## Computed density, volume per atom and band gap for crystals of space group P6_3/mmc that contain oxygen

I calculated the density, volume per atom and band gap of 7 crystals of space group P6_3/mmc that contain oxygen with HSE06, running VASP, and set out the values in the table below. The column of mean atomic masses stands apart from the others: its values follow from the composition alone.

| crystal | density (g/cm³) | volume per atom (Å³) | mean atomic mass (u) | band gap (eV) |
|---|---|---|---|---|
| SnO2 | 2.933 | 28.44 | 50 | 3.64 |
| LiLaO2 | 4.172 | 17.70 | 44 | 4.56 |
| YCuO2 | 4.997 | 15.32 | 46 | 4.01 |
| ZnO | 5.871 | 11.51 | 41 | 2.64 |
| AlAgO2 | 6.276 | 11.04 | 42 | 2.91 |
| InAgO2 | 7.115 | 14.86 | 64 | 1.67 |
| GaAgO2 | 7.199 | 12.09 | 52 | 2.08 |

Looking down the table, I see that the crystals with a higher density mostly show a smaller band gap. A counterexample: LiLaO2 (density 4.172 g/cm³, band gap 4.56 eV) and SnO2 (density 2.933 g/cm³, band gap 3.64 eV). The density of LiLaO2 is higher, yet its band gap is larger.